Point defects in crystals that contain arsenic, calculated change in volume per atom and distance to the site's neighbours

The following table contains calculated values of the change in volume per atom and distance to the site's neighbours for 13 point defects in crystals that contain arsenic. The calculations were carried out in the unnamed plane-wave code with r2SCAN.

| crystal | crystal structure | defect | change in volume (%) | mean distance to neighbours (Å) |
|---|---|---|---|---|
| GaInSbAs | R3m | S-doped, cell of 28 atoms | -1.59 | 2.594 |
| MoAs | P6_3/mmc | Sb-doped, cell of 32 atoms | 2.97 | 2.722 |
| Al4Ga3As4N3 | Imm2 | 12.5% Si | -0.08 | 2.383 |
| Nb3AsP2 | C2 | Se-doped, cell of 36 atoms | 0.55 | 2.605 |
| Ga5As4P | Imm2 | Si-doped, cell of 30 atoms | -0.25 | 2.382 |
| Ga3In2As5 | R3m | 20% Si | -1.02 | 2.555 |
| CdSiAs2 | I-42d | Se-doped, cell of 32 atoms | 0.88 | 2.615 |
| RbCa2AsSe | I-4m2 | Br-doped, cell of 25 atoms | 1.00 | 2.886 |
| Ga7InAs8 | Cm | C-doped, cell of 32 atoms | -3.78 | 2.078 |
| In4Sb3As | P-43m | Sn-doped, cell of 32 atoms | 0.77 | 2.816 |
| CdSnAs2 | I-42d | Zn-doped, cell of 32 atoms | -1.37 | 2.520 |
| AlGaInAsP2 | Cm | Ge-doped, cell of 36 atoms | 0.70 | 2.458 |
| TlBAsP | R3m | 14.3% Ge | -1.06 | 2.228 |

Of the crystals listed, Br-doped RbCa2AsSe has the largest distance to the site's neighbours, at 2.886 Å, and C-doped Ga7InAs8 the smallest, at 2.078 Å. As a rule, the crystals with the larger change in volume per atom are also those with the larger distance to the site's neighbours. This does not hold for Al4Ga3As4N3 with 12.5% Si and S-doped GaInSbAs. The change in volume per atom of Al4Ga3As4N3 with 12.5% Si is larger (-0.08 % against -1.59 %), but its distance to the site's neighbours is smaller (2.383 Å against 2.594 Å). A mean distance to the site's neighbours of 2.408 Å is found for the 6 crystals that contain gallium, compared with 2.627 Å for the rest.